Let's look at 15 crystals that contain nitrogen. We use MACE 0.3.16 with MACE-MPA-0 to calculate their volume per atom and formation energy, and the table sums them up.

| crystal | structure | volume per atom (Å³) | formation energy (eV/atom) |
|---|---|---|---|
| YMgNO | P4/mmm | 12.73 | −2.12 |
| ScTi3N4 | Cmmm | 10.02 | −1.82 |
| NbNO | C2/m | 14.16 | −1.73 |
| Sc5Al3N8 | P-6m2 | 12.20 | −1.56 |
| ZrHf5C3N3 | Cm | 12.20 | −1.33 |
| ScBN2 | Pmc2_1 | 9.85 | −1.06 |
| Ti5SnN8 | R-3m | 11.30 | −1.06 |
| Al4PN3 | Cm | 12.89 | −1.03 |
| Y2ScIn2N5 | Immm | 13.44 | −0.96 |
| TiCrMoN3 | P3m1 | 9.41 | −0.82 |
| Si2GeN4 | Imma | 8.99 | −0.63 |
| Y2Ga3N5 | R-3m | 11.69 | −0.60 |
| CrW2MoN4 | P-3m1 | 9.68 | −0.35 |
| WMoN2 | Imm2 | 9.86 | −0.33 |
| Pt2NCl | P-4m2 | 15.98 | 0.30 |

The volume per atom runs from 8.99 Å³ for Si2GeN4 up to 15.98 Å³ for Pt2NCl. Knowing the volume per atom of a crystal here tells us little about its formation energy.